Recorded below are the surface energy, work function and mean nearest-neighbour distance of 14 films that contain lithium. Every value was calculated with PBE using VASP 6.6.1.

```
crystal         crystal structure    film  surface energy (J/m²)  work function (eV)  mean nearest-neighbour distance (Å)
Li2Zn(11-20)                  R3m  10.0 Å                    0.4                 2.8                               2.6322
CaLiMg2(110)               P4/mmm   7.7 Å                    0.6                 3.1                               3.0434
LiMg2(10-10)                  R32   6.3 Å                    0.7                 3.3                               3.0357
LiPt(11-20)               WC type   6.9 Å                    1.5                 3.7                               2.6115
Li2MgCd(110)              Heusler   7.1 Å                    0.7                 3.7                               2.8437
Li2Ag5(100)                  C2/m   9.6 Å                    0.7                 3.8                               2.7657
LiPd2Sb(110)              Heusler   4.5 Å                    0.6                 3.9                               2.6643
LiCuSn2(11-20)              P-3m1   6.4 Å                    0.7                 4.2                               2.6603
LiCoO2(11-20)                R-3m   8.5 Å                    2.1                 4.4                               1.9136
Li2GaPTe(110)              P4/mmm   7.7 Å                    0.3                 4.5                               2.5496
LiCuO(100)                 I4/mmm   8.5 Å                    2.2                 5.3                               1.8676
LiNiO2(001)              I4_1/amd   4.2 Å                    1.1                 5.4                               1.9522
LiAuO(100)                 I4/mmm   9.2 Å                    1.6                 5.9                               1.9849
LiFeF4(100)                  Cmmm   9.7 Å                    1.3                 8.0                               1.8844
```

Sorting the table by work function shows the mean nearest-neighbour distance decreasing for the most part. The tendency fails for Li2MgCd(110) relative to Li2Zn(11-20): the work function is larger for Li2MgCd(110) (3.7 eV, as against 2.8 eV), whereas the mean nearest-neighbour distance is larger (2.8437 Å, as against 2.6322 Å). A further exception is LiPd2Sb(110): its work function of 3.9 eV is larger than the 3.7 eV of LiPt(11-20), yet its mean nearest-neighbour distance of 2.6643 Å is larger than the 2.6115 Å of LiPt(11-20).